Calculation of band gap, electron affinity and ionisation energy for films that contain oxygen

The band gap, electron affinity and ionisation energy of 6 films that contain oxygen were obtained from HSE06+D3(BJ)-ATM calculations performed with the unnamed code and are collected in the table. The geometries used were obtained from a preceding relaxation with PBE.

| crystal | crystal structure | film | band gap (eV) | electron affinity (eV) | ionisation energy (eV) |
|---|---|---|---|---|---|
| InGaZnO4(11-20) | R3m | 6.7 Å | 3.03 | 4.3 | 7.3 |
| LiLaTiO4(100) | P4/nmm | 3.8 Å | 4.96 | 1.8 | 6.8 |
| SnSiO4(100) | P-42_1m | 6.8 Å | 3.75 | 5.2 | 9.0 |
| LaAgSO(100) | P4/nmm | 16.4 Å | 2.04 | 2.5 | 4.5 |
| TiO2(001) | P2_1/c | 5.0 Å | 4.36 | 4.1 | 8.5 |
| Mg3ZnO4(11-20) | R-3m | 4.5 Å | 2.02 | 3.1 | 5.1 |

The electron affinity and the ionisation energy are found to rise together in most cases. A departure from this tendency is seen for InGaZnO4(11-20) and TiO2(001). Although the electron affinity of InGaZnO4(11-20) (4.3 eV) is larger than that of TiO2(001) (4.1 eV), its ionisation energy is lower, at 7.3 eV against 8.5 eV. Of all entries, SnSiO4(100) has the largest electron affinity and LiLaTiO4(100) the smallest, with 5.2 eV and 1.8 eV respectively.